Crystals that contain tin: effective electron mass and band gap

Below are 14 crystals that contain tin. The columns give their effective electron mass and band gap. These values come from PBE calculations in FLEUR. Before these calculations, the structures had been relaxed with PBEsol. The mean atomic mass is not a calculated result. It follows from the formula.

| crystal | structure | mean atomic mass (u) | electron mass (mₑ) | band gap (eV) |
|---|---|---|---|---|
| ZnSnSeS | P3m1 | 74 | 0.14 | 0.727 |
| Ba2SnPbO6 | I4/m | 70 | 0.33 | 0.413 |
| Hf3SnO8 | P-43m | 65 | 0.74 | 4.004 |
| ZrSn2PbO6 | Fm-3m | 63 | 0.26 | 1.814 |
| Si5Sn3 | P-43m | 62 | 0.17 | 0.475 |
| CsRbSnCl6 | F-43m | 61 | 0.53 | 2.575 |
| SrLa2SnO6 | P2_1/c | 58 | 0.52 | 1.929 |
| CsKSnCl6 | F-43m | 56 | 0.51 | 2.570 |
| Ba3Ti2SnO9 | Cmmm | 51 | 2.06 | 2.371 |
| GeSnO3 | Amm2 | 48 | 0.36 | 1.409 |
| SiSnC2 | R3m | 43 | 0.32 | 0.975 |
| SiGe2SnO8 | Pmmm | 35 | 0.25 | 1.577 |
| Si3SnC4 | P-43m | 31 | 0.57 | 1.758 |
| Li8SnO6 | R-3 | 18 | 0.62 | 4.127 |

Crystals with a larger effective electron mass mostly have a larger band gap as well. This is a tendency, not a strict rule. An exception: Ba2SnPbO6 has an effective electron mass of 0.33 mₑ, above the 0.25 mₑ of SiGe2SnO8. Its band gap, 0.413 eV, is smaller than the 1.577 eV of SiGe2SnO8. GeSnO3 and ZrSn2PbO6 likewise go against the tendency. The effective electron mass of GeSnO3 (0.36 mₑ) is larger than that of ZrSn2PbO6 (0.26 mₑ). Even so, the band gap of GeSnO3 (1.409 eV) is smaller than that of ZrSn2PbO6 (1.814 eV). The largest effective electron mass belongs to Ba3Ti2SnO9, with 2.06 mₑ. The smallest belongs to ZnSnSeS, with 0.14 mₑ.